## Crystals of space group F-43m that contain selenium and their density and volume per atom

For 13 crystals of space group F-43m that contain selenium I have computed the density and volume per atom with MACE-MPA-0, using MACE. The results are collected in the table below. Unlike the other columns, the mean atomic mass requires no calculation of the kind described here, since it is fixed by the formula.

| crystal | density (g/cm³) | mean atomic mass (u) | volume per atom (Å³) |
|---|---|---|---|
| BaSrCrBiSe6 | 5.44 | 96 | 29.322 |
| BaSrFeBiSe6 | 5.54 | 96 | 28.874 |
| Ta4AlTe4Se4 | 7.82 | 121 | 25.753 |
| MgSc4ZnSe8 | 4.29 | 64 | 24.934 |
| Ta4FeTe4Se4 | 8.23 | 124 | 24.933 |
| Cr4InAgSe8 | 5.54 | 76 | 22.744 |
| Ta4GaSe8 | 8.11 | 110 | 22.460 |
| Zn2SeS | 4.57 | 60 | 21.954 |
| YFeNi4Se8 | 5.77 | 72 | 20.780 |
| Zn8SeS6O | 4.32 | 51 | 19.470 |
| BaSeO4 | 4.15 | 47 | 18.675 |
| AlCo4CuSe8 | 6.14 | 68 | 18.503 |
| Cu8SeSO2 | 5.25 | 54 | 17.169 |

The largest volume per atom in the table belongs to BaSrCrBiSe6 and the smallest to Cu8SeSO2. By and large, volume per atom and mean atomic mass move in the same direction in this table. I note an exception in BaSrCrBiSe6 and Ta4FeTe4Se4. Although BaSrCrBiSe6 has a larger volume per atom (29.322 Å³) than Ta4FeTe4Se4 (24.933 Å³), its mean atomic mass of 96 u is lower than the 124 u found for Ta4FeTe4Se4. Similar volumes per atom do not imply similar mean atomic masses, as MgSc4ZnSe8 and Ta4FeTe4Se4 show: 24.934 Å³ and 24.933 Å³ in volume per atom, but 64 u and 124 u in mean atomic mass.